# Point defects in crystals that contain chlorine: distance to the site's neighbours, substitution energy and change in volume per atom

Calculations with SevenNet-0 in SevenNet were carried out for 9 point defects in crystals that contain chlorine. The table lists the resulting distance to the site's neighbours, substitution energy and change in volume per atom.

```
crystal    crystal structure                                                             defect  mean distance to neighbours (Å)  substitution energy (eV)  change in volume (%)
Cs2SnCl6               Fm-3m                                         Rb-doped, cell of 36 atoms                           3.7612                      0.19                 −0.98
CsCl               rock salt                                          K-doped, cell of 32 atoms                           3.3068                     −0.01                 −0.34
Sc2PCl3               P4/mmm                                         Pb-doped, cell of 24 atoms                           2.7539                      4.24                  4.54
LiAgCl2                 C2/m                                         Cd-doped, cell of 32 atoms                           2.6605                      1.78                  1.30
Li2BrCl               P4/mmm                                         Mg-doped, cell of 32 atoms                           2.5918                      0.22                  1.27
Sr2NCl                  R-3m  C-doped, +1% biaxial strain in the (0001) plane, cell of 28 atoms                           2.6916                      3.05                  0.47
LuBi2ClO4             P4/mmm                                          S-doped, cell of 32 atoms                           3.5698                      2.28                 −2.11
Li3ClO                 Pm-3m                                          F-doped, cell of 40 atoms                           2.0927                     −1.52                  3.99
LaCl3                 P6_3/m                                         Br-doped, cell of 24 atoms                           3.3930                      0.50                  1.16
```

- A larger distance to the site's neighbours mostly went together with a smaller change in volume per atom.
- Pb-doped Sc2PCl3 and Mg-doped Li2BrCl went against this trend. Pb-doped Sc2PCl3 had the larger distance to the site's neighbours of the two (2.7539 Å against 2.5918 Å), yet its change in volume per atom was larger: 4.54 % against 1.27 %.
- The change in volume per atom was largest for Pb-doped Sc2PCl3 (4.54 %) and smallest for S-doped LuBi2ClO4 (−2.11 %).

Each defect was neutral, and the pure elements served as the reservoir for exchanged atoms in the energies.